This table lists 10 crystals of space group Cm. For each one it gives the mean nearest-neighbour distance, minimum direct gap and density. All values were calculated with r2SCAN in VASP.

| crystal | mean nearest-neighbour distance (Å) | minimum direct gap (eV) | density (g/cm³) |
|---|---|---|---|
| AlGa3Sb4 | 2.6577 | 0.441 | 5.17 |
| Ge4SnTe5 | 2.8372 | 0.636 | 5.98 |
| ZnCd2Se2S | 2.5021 | 1.284 | 5.20 |
| LaBi3O8 | 2.1299 | 1.559 | 8.28 |
| Sc3Al3Ga2N8 | 2.0447 | 2.045 | 4.92 |
| Al2Ga2InP5 | 2.3786 | 2.148 | 3.61 |
| Sc5InN6 | 2.1483 | 2.278 | 4.28 |
| Y2AlBN4 | 1.7722 | 2.556 | 4.27 |
| Lu2AlGaO6 | 1.9274 | 3.877 | 7.67 |
| LaY5Al2O12 | 1.9946 | 5.168 | 5.12 |

The minimum direct gap and the mean nearest-neighbour distance mostly pull in opposite directions. The crystals with the larger minimum direct gap tend to have the smaller mean nearest-neighbour distance. Here's an exception. The minimum direct gap of Al2Ga2InP5, 2.148 eV, is larger than the 1.559 eV of LaBi3O8. Even so, the mean nearest-neighbour distance of Al2Ga2InP5 is larger: 2.3786 Å, where LaBi3O8 has 2.1299 Å.

Same thing with Sc5InN6 and Sc3Al3Ga2N8. Look at minimum direct gap first. Sc5InN6 is at 2.278 eV and Sc3Al3Ga2N8 is at 2.045 eV, so Sc5InN6 has the larger minimum direct gap. Now mean nearest-neighbour distance. Sc5InN6 is at 2.1483 Å and Sc3Al3Ga2N8 is at 2.0447 Å. So the mean nearest-neighbour distance of Sc5InN6 is larger. Which crystal has the largest minimum direct gap? That's LaY5Al2O12, at 5.168 eV. The smallest belongs to AlGa3Sb4, at 0.441 eV. There are 3 crystals here that contain oxygen. On average their minimum direct gap is 3.535 eV, against 1.627 eV for the remaining ones. One thing to keep in mind. These calculations do not tell us whether every one of these crystals can be made. Some exist only on paper.